### Computed volume per atom and Poisson's ratio of crystals that contain carbon

This table covers 11 crystals that contain carbon. The columns give volume per atom and Poisson's ratio, calculated with r2SCAN using the unnamed code.

| crystal | structure | volume per atom (Å³) | Poisson's ratio |
|---|---|---|---|
| Cs2PdC2 | P-3m1 | 29.475 | 0.3280 |
| NbVC | P3m1 | 12.497 | 0.3141 |
| K2PdC2 | P-3m1 | 23.827 | 0.3114 |
| Nb4Si2CN | P-3m1 | 13.817 | 0.2987 |
| Ti6AlSnC2 | Fm-3m | 14.796 | 0.2958 |
| Ta2NbVC2 | P3m1 | 13.173 | 0.2780 |
| Ta4SiC3 | P6_3/mmc | 12.389 | 0.2706 |
| GeSn4C3 | P-43m | 18.891 | 0.2449 |
| MoC | NiAs type | 10.452 | 0.2402 |
| GeC | P6_3mc | 11.906 | 0.1665 |
| Ge3C5 | P-43m | 10.175 | 0.1626 |

Of all entries, Cs2PdC2 has the highest Poisson's ratio (0.3280). Ge3C5 has the lowest (0.1626). Sorting by the Poisson's ratio roughly sorts the crystals by the volume per atom as well, in the same direction.

One exception involves NbVC and GeSn4C3. Of the two, NbVC has the higher Poisson's ratio, 0.3141 to 0.2449. Its volume per atom, at 12.497 Å³, is smaller than the 18.891 Å³ of GeSn4C3. The Poisson's ratio hardly separates NbVC (0.3141) from K2PdC2 (0.3114). The volume per atom does, at 12.497 Å³ and 23.827 Å³.